## Table of Debye temperature, band gap and Poisson's ratio for crystals of space group Cmc2_1

The following 8 crystals of space group Cmc2_1 were calculated with PBEsol, using the unnamed plane-wave code. For each crystal the table shows the Debye temperature, band gap and Poisson's ratio.

```
crystal   elastic Debye temperature (K)  band gap (eV)  Poisson's ratio
Ag2SiTe3                         176.40            0.5             0.36
Ag2SiSe3                         189.71            0.4             0.37
In3SbAs2                         216.35            0.0             0.30
Al3As2P                          412.54            1.7             0.28
LaTaO4                           415.18            3.4             0.28
Zn2GaNO2                         461.39            1.1             0.33
MoP2                             639.86            0.0             0.21
AlGa2N3                          684.14            2.6             0.26
```

Crystals with a higher Debye temperature mostly have a lower Poisson's ratio, though this is a tendency and not a strict rule. Compare Zn2GaNO2 with Al3As2P. Although Zn2GaNO2 has the higher Debye temperature (461.39 K versus 412.54 K), its Poisson's ratio of 0.33 is higher than the 0.28 of Al3As2P. Ag2SiSe3 has the highest Poisson's ratio in the table (0.37), and MoP2 the lowest (0.21).